### Maximum instantaneous d-shell moment and Sommerfeld coefficient of crystals of space group P6_3/mmc

The maximum instantaneous d-shell moment and Sommerfeld coefficient listed here for 10 crystals of space group P6_3/mmc are calculated values (PBEsol+DMFT, w2dynamics). Geometries come from an earlier relaxation with PBEsol. The DMFT results are for the paramagnetic state at 600 K. The mean atomic mass is given by the formula rather than calculated.

```json
[
  {"crystal": "BaNiS3", "mean atomic mass (u)": 58.44, "max. instantaneous moment of a d shell (μB)": 1.0, "Sommerfeld coefficient γ (mJ/(K²·mol of atoms))": 0.6},
  {"crystal": "CsNbCl3", "mean atomic mass (u)": 66.43, "max. instantaneous moment of a d shell (μB)": 1.7, "Sommerfeld coefficient γ (mJ/(K²·mol of atoms))": 1.3},
  {"crystal": "MnAl2Si", "mean atomic mass (u)": 34.25, "max. instantaneous moment of a d shell (μB)": 1.8, "Sommerfeld coefficient γ (mJ/(K²·mol of atoms))": 1.3},
  {"crystal": "TiAg3", "mean atomic mass (u)": 92.87, "max. instantaneous moment of a d shell (μB)": 1.9, "Sommerfeld coefficient γ (mJ/(K²·mol of atoms))": 4.9},
  {"crystal": "Mn3Ir", "mean atomic mass (u)": 89.26, "max. instantaneous moment of a d shell (μB)": 2.1, "Sommerfeld coefficient γ (mJ/(K²·mol of atoms))": 4.7},
  {"crystal": "Fe3Ge", "mean atomic mass (u)": 60.04, "max. instantaneous moment of a d shell (μB)": 2.1, "Sommerfeld coefficient γ (mJ/(K²·mol of atoms))": 23.9},
  {"crystal": "GaFe3", "mean atomic mass (u)": 59.31, "max. instantaneous moment of a d shell (μB)": 2.2, "Sommerfeld coefficient γ (mJ/(K²·mol of atoms))": 20.6},
  {"crystal": "MnCrGe", "mean atomic mass (u)": 59.85, "max. instantaneous moment of a d shell (μB)": 2.2, "Sommerfeld coefficient γ (mJ/(K²·mol of atoms))": 6.3},
  {"crystal": "Fe3Sn", "mean atomic mass (u)": 71.56, "max. instantaneous moment of a d shell (μB)": 2.2, "Sommerfeld coefficient γ (mJ/(K²·mol of atoms))": 35.9},
  {"crystal": "Mn3Si", "mean atomic mass (u)": 48.22, "max. instantaneous moment of a d shell (μB)": 2.2, "Sommerfeld coefficient γ (mJ/(K²·mol of atoms))": 12.2}
]
```

The largest Sommerfeld coefficient belongs to Fe3Sn, at 35.9 mJ/(K²·mol of atoms), and the smallest Sommerfeld coefficient to BaNiS3, at 0.6 mJ/(K²·mol of atoms). Sorting by Sommerfeld coefficient roughly sorts by maximum instantaneous d-shell moment as well, with larger maximum instantaneous d-shell moments mostly among crystals of larger Sommerfeld coefficient. The tendency fails for Fe3Ge compared with MnCrGe. Its Sommerfeld coefficient is larger (23.9 mJ/(K²·mol of atoms) against 6.3 mJ/(K²·mol of atoms)), but its maximum instantaneous d-shell moment is smaller (2.1 μB against 2.2 μB). Averaged over the 3 crystals that contain iron, the Sommerfeld coefficient is 26.8 mJ/(K²·mol of atoms), against 4.5 mJ/(K²·mol of atoms) for the rest.